Listed here are 12 crystals of space group I-4m2 together with their elastic constant C12, shear modulus and maximum zone-centre phonon frequency without LO shift, which were obtained from PET-MAD-S 1.6 calculations in UPET. The column of mean atomic masses is derived from the formulas rather than computed.

```
crystal,C12 (GPa),shear modulus (GPa),"max. phonon at Γ, no LO shift (cm⁻¹)",mean atomic mass (u)
MgZn4Te3Se2,22.0,24,310.9,82.7
Mg3Be2Se4S,22.1,27,528.0,43.9
In3Sb2P,22.9,23,274.6,103.2
Ga2InBi2P,27.3,22,291.7,117.2
ZnHg4Se5,28.1,16,197.0,126.3
Si3Ge5Pb2,33.5,32,374.8,86.2
Ge4C,41.1,59,574.1,60.5
Au4IN,70.1,19,504.2,154.8
ScBSe3,70.5,43,589.9,58.5
B3PN2,72.8,210,1051.2,15.2
Al2GaAsN2,105.8,65,626.2,37.8
ZrBN2Cl,142.0,34,1695.9,33.1
```

Among these crystals, ZrBN2Cl has the highest elastic constant C12, 142.0 GPa, and MgZn4Te3Se2 the lowest elastic constant C12, 22.0 GPa. There is a general tendency for the maximum zone-centre phonon frequency without LO shift to be higher where the elastic constant C12 is higher. This does not hold for ZnHg4Se5 compared with MgZn4Te3Se2. With a higher elastic constant C12, 28.1 GPa versus 22.0 GPa, ZnHg4Se5 nonetheless has a lower maximum zone-centre phonon frequency without LO shift, 197.0 cm⁻¹ versus 310.9 cm⁻¹.